# Crystals of space group Pmc2_1 that contain germanium compared by density of states near the Fermi level, lattice parameter b and lattice parameter a

For 8 crystals of space group Pmc2_1 that contain germanium, the density of states near the Fermi level, lattice parameter b and lattice parameter a were calculated with PBEsol in Quantum ESPRESSO, and the results are collected below.

| crystal | DOS within 0.2 eV of the Fermi level (states/eV per atom) | b (Å) | a (Å) |
|---|---|---|---|
| CoPtSiGe | 0.23 | 6.0302 | 3.4279 |
| PdRuGe2 | 0.19 | 6.4934 | 3.1981 |
| PdPtSiGe | 0.26 | 6.0597 | 3.5976 |
| CoNiGe2 | 0.34 | 5.8415 | 3.3618 |
| PdPtGe2 | 0.25 | 6.1411 | 3.6428 |
| Pt2SiGe | 0.24 | 6.0137 | 3.6513 |
| NiPtSiGe | 0.25 | 5.8971 | 3.5082 |
| PdIrGe2 | 0.19 | 6.2030 | 3.6231 |

Among these crystals, PdRuGe2 has the smallest lattice parameter a, 3.1981 Å, and Pt2SiGe the largest, 3.6513 Å. Knowing the density of states near the Fermi level of one of these crystals tells us little about its lattice parameter a.